Crystals that contain molybdenum: density and volume per atom

The data set covers 9 crystals that contain molybdenum. Their density and volume per atom are computed values, from r2SCAN calculations run in the unnamed code. The mean atomic mass is not a calculated result. It follows directly from the chemical formula.

```
crystal           density (g/cm³)  volume per atom (Å³)  mean atomic mass (u)
ZrTiIrMo (F-43m)           10.765                  16.5                 106.8
NbW2Mo3 (C2/m)             12.890                  16.1                 124.7
W5Mo3 (P4/mmm)             15.857                  15.8                 150.9
NbCrMo (P3m1)               8.885                  15.0                  80.3
V3Mo (P4/mmm)               7.481                  13.8                  62.2
TiMo2SiC4 (P3m1)            5.336                  12.3                  39.5
HfW2MoN4 (Pm)              13.781                  10.5                  87.3
TiMo3N4 (C2/m)              8.246                   9.9                  49.0
TiMoN2 (C2/m)               7.279                   9.8                  43.0
```

Across the set, volume per atom ranges from 9.8 Å³ for TiMoN2 to 16.5 Å³ for ZrTiIrMo. As a rule, though not without exception, a higher mean atomic mass is accompanied by a larger volume per atom in this set. The trend does not hold for W5Mo3 and ZrTiIrMo. Although W5Mo3 has the higher mean atomic mass of the two (150.9 u versus 106.8 u), its volume per atom of 15.8 Å³ is smaller than that of ZrTiIrMo (16.5 Å³). HfW2MoN4 and V3Mo also run against the trend. At 87.3 u, the mean atomic mass of HfW2MoN4 is higher than that of V3Mo, which is 62.2 u. Even so, HfW2MoN4 has the smaller volume per atom: 10.5 Å³, compared with 13.8 Å³ for V3Mo. Of the crystals in the table, 3 contain nitrogen. Their mean volume per atom is 10.1 Å³, whereas the others average 14.9 Å³.